# Films that contain sulfur: band gap and electron affinity

This table holds band gap and electron affinity for 7 films that contain sulfur, all calculated in SIESTA 5.4.2 at the PBEsol level. Before this step, each structure was relaxed with LDA.

```
crystal       crystal structure    film  band gap (eV)  electron affinity (eV)
ZrSnS4(110)                Imma  10.2 Å          1.126                    4.88
Zn3SeS2(100)               Imm2   7.6 Å          2.784                    3.19
Ge5Te4S(010)                 Cm   4.1 Å          0.533                    3.94
Au4S3O3(100)                 C2   8.6 Å          0.256                    5.64
MgZn2S3(010)                 Cc   5.7 Å          2.898                    2.78
MgS(10-10)               P6_3mc   6.9 Å          3.226                    2.92
Pb2SeS(010)                C2/m   4.2 Å          1.624                    3.05
```

Of all entries, MgS(10-10) shows the largest band gap (3.226 eV) and Au4S3O3(100) the smallest (0.256 eV). As a rule, the band gap is smaller in crystals whose electron affinity is larger. The tendency does not hold for ZrSnS4(110) and Ge5Te4S(010). Despite a larger electron affinity (4.88 eV against 3.94 eV), ZrSnS4(110) has a larger band gap, 1.126 eV against 0.533 eV.